For 8 point defects in crystals that contain silicon, the table gives the maximum shift of a host atom and outward shift of the neighbours, all calculated in the unnamed plane-wave code at the PBEsol level.

```
crystal      crystal structure                                                      defect  max. shift of a host atom (Å)  mean outward shift of neighbours (Å)
HfTa2Si6                  C222                                Ta vacancy, cell of 35 atoms                            0.1                                -0.059
Si3Ge                     P3m1           Si-on-Ge antisite (site 3 of 3), cell of 48 atoms                            0.0                                -0.032
Ni6Pt2Si3Ge                 Pm  Pt vacancy (next to 7 Ni, 1 Pt and 5 Si), cell of 23 atoms                            0.3                                -0.064
Ti3VSi4                   Pmmm            V-on-Si antisite (site 1 of 2), cell of 32 atoms                            0.1                                -0.017
Nb10Si6C                 P-31m           Si-on-Nb antisite (site 1 of 3), cell of 34 atoms                            0.1                                -0.039
SiGe7                   Pmn2_1           Si-on-Ge antisite (site 5 of 7), cell of 32 atoms                            0.0                                -0.036
ZrHfSi2O8                I-4m2                         Zr-on-Hf antisite, cell of 48 atoms                            0.0                                 0.008
Si14SnC                  P-42m                  Si vacancy (site 3 of 5), cell of 31 atoms                            0.6                                -0.352
```

There is a general tendency here: the maximum shift of a host atom is mostly smaller where the outward shift of the neighbours is larger. The V-on-Si antisite in Ti3VSi4 and the Si-on-Ge antisite in SiGe7 go against the trend. With -0.017 Å against -0.036 Å, the V-on-Si antisite in Ti3VSi4 has the larger outward shift of the neighbours, yet its maximum shift of a host atom of 0.1 Å is larger than the 0.0 Å of the Si-on-Ge antisite in SiGe7. Among these, the Zr-on-Hf antisite in ZrHfSi2O8 has the largest outward shift of the neighbours (0.008 Å) and the Si vacancy in Si14SnC has the smallest outward shift of the neighbours (-0.352 Å).